### Effective electron mass, effective hole mass and band gap of crystals that contain magnesium

The following table gives the effective electron mass, effective hole mass and band gap of 13 crystals that contain magnesium, as calculated with r2SCAN in VASP 6.6.1. The atomic positions and cell shapes were taken from an earlier relaxation with PBE. Values of the mean atomic mass were taken from the chemical formula and did not come from the calculations.

```
crystal,structure,mean atomic mass (u),electron mass (mₑ),hole mass (mₑ),band gap (eV)
BaMgC2O6,R-3m,28,0.92,1.86,4.7
Mg5SeS4,R3m,33,0.26,0.75,3.3
MgTe,P6_3mc,76,0.19,0.51,3.0
Mg3ZnSe4,Cm,57,0.20,0.51,2.6
Mg5TeSe4,I-4m2,57,0.22,0.75,2.4
Mg4ZnS5,C2/m,32,0.39,0.65,2.4
Mg3Zn5Te8,Pm,89,0.16,0.41,2.0
Mg2Zn3O5,R3m,32,0.26,0.91,1.8
Mg2Cd2Te3Se,Amm2,92,0.16,0.34,1.6
Mg4ZnSe5,C2/m,56,0.31,0.55,1.6
MgZn5O6,Cm,37,0.22,0.69,1.5
MgZnRh4O8,F-43m,45,0.60,2.24,1.2
MgSn4O5,R3m,58,0.52,3.54,0.4
```

Among the crystals in the table, 5 contain oxygen. Their mean effective electron mass was 0.50 mₑ, while that of the others was 0.24 mₑ. A tendency was apparent for the effective hole mass to be larger in crystals whose effective electron mass was larger. An exception to this tendency was Mg4ZnSe5: its effective electron mass was larger than that of Mg5TeSe4 (0.31 mₑ against 0.22 mₑ), yet its effective hole mass was smaller (0.55 mₑ against 0.75 mₑ).